Calculated Poisson's ratio, elastic constant C13 and longitudinal speed of sound for crystals of space group I4/mmm

The following table covers 14 crystals of space group I4/mmm. It shows their calculated Poisson's ratio, elastic constant C13 and longitudinal speed of sound, obtained with PET-OMat-S in UPET.

```
crystal      Poisson's ratio  C13 (GPa)  longitudinal speed of sound (km/s)
Ba2Ca3As2O2             0.24       18.2                               4.319
CaMnBiAs                0.28       29.6                               3.414
LiHf2                   0.22       33.5                               2.876
CaLaIn2                 0.27       33.6                               3.518
LuFe2B2C                0.30       86.8                               5.902
Nb3CN2                  0.28      109.9                               7.673
InCuPd2                 0.35      120.2                               4.362
ZrHf4N5                 0.27      121.6                               5.898
Co4NiSi10               0.32      134.7                               7.156
Hf2Nb2VN5               0.30      135.4                               6.558
Nb7Ru                   0.40      141.7                               5.220
Al2FeNi5                0.30      147.9                               6.024
Ta3Nb2                  0.44      155.0                               3.951
Ta3Mo2                  0.38      158.4                               4.503
```

Most crystals with a higher Poisson's ratio also have a higher elastic constant C13. This is a tendency, not a strict rule. LuFe2B2C and ZrHf4N5 go against this tendency. LuFe2B2C has the higher Poisson's ratio of the two (0.30 and 0.27), but its elastic constant C13 of 86.8 GPa is lower than that of ZrHf4N5, which is 121.6 GPa. Of all the crystals here, Ta3Nb2 has the highest Poisson's ratio, with 0.44. The lowest Poisson's ratio is found for LiHf2, with 0.22.